## Calculated density, formation energy and mean nearest-neighbour distance of crystals that contain antimony

For 10 crystals that contain antimony, the density, formation energy and mean nearest-neighbour distance were calculated in UPET 0.3.1 at the PET-OMAD-S level and are listed below. No calculation is behind the mean atomic mass. It is fixed by the formula.

\begin{tabular}{lrrrrr}
\hline
crystal & structure & mean atomic mass (u) & density (g/cm³) & formation energy (eV/atom) & mean nearest-neighbour distance (Å) \\
\hline
GaIn3Sb2As2 & R3m & 101 & 5.6 & -0.133 & 2.646 \\
AlGa2InSb2As2 & Pm & 84 & 5.2 & -0.199 & 2.524 \\
Ga5InSb2As4 & Pm & 84 & 5.5 & -0.200 & 2.502 \\
AlB4Sb5 & Imm2 & 68 & 5.7 & 0.348 & 2.308 \\
MgSiSbAs & I2\_12\_12\_1 & 62 & 3.9 & -0.135 & 2.495 \\
AlSb2P3 & I-4m2 & 61 & 4.1 & 0.172 & 2.504 \\
Mg6Sb3As & Cm & 59 & 4.0 & -0.427 & 2.780 \\
Ca4SbBr2N & I-4m2 & 57 & 3.7 & -1.352 & 2.683 \\
YScGa2SbN5 & Imm2 & 47 & 5.4 & -0.640 & 2.076 \\
Mg4AlSb & R-3m & 41 & 2.7 & -0.112 & 2.804 \\
\hline
\end{tabular}

By and large, density increases along with mean atomic mass across these crystals. Against the tendency, MgSiSbAs shows a higher mean atomic mass than YScGa2SbN5 (62 u vs. 47 u), while its density is lower (3.9 g/cm³ vs. 5.4 g/cm³). Although the atoms of MgSiSbAs are heavier than those of YScGa2SbN5, its volume per atom of 26.37 Å³, against 14.34 Å³, makes it the less dense of the two. Averaged over the 3 crystals that contain magnesium, the density is 3.5 g/cm³, against 5.0 g/cm³ for the rest. At the top of the density range sits AlB4Sb5 with 5.7 g/cm³. At the bottom is Mg4AlSb with 2.7 g/cm³. Whether every crystal listed here can actually be made is not something these calculations establish. Some of them exist only on paper.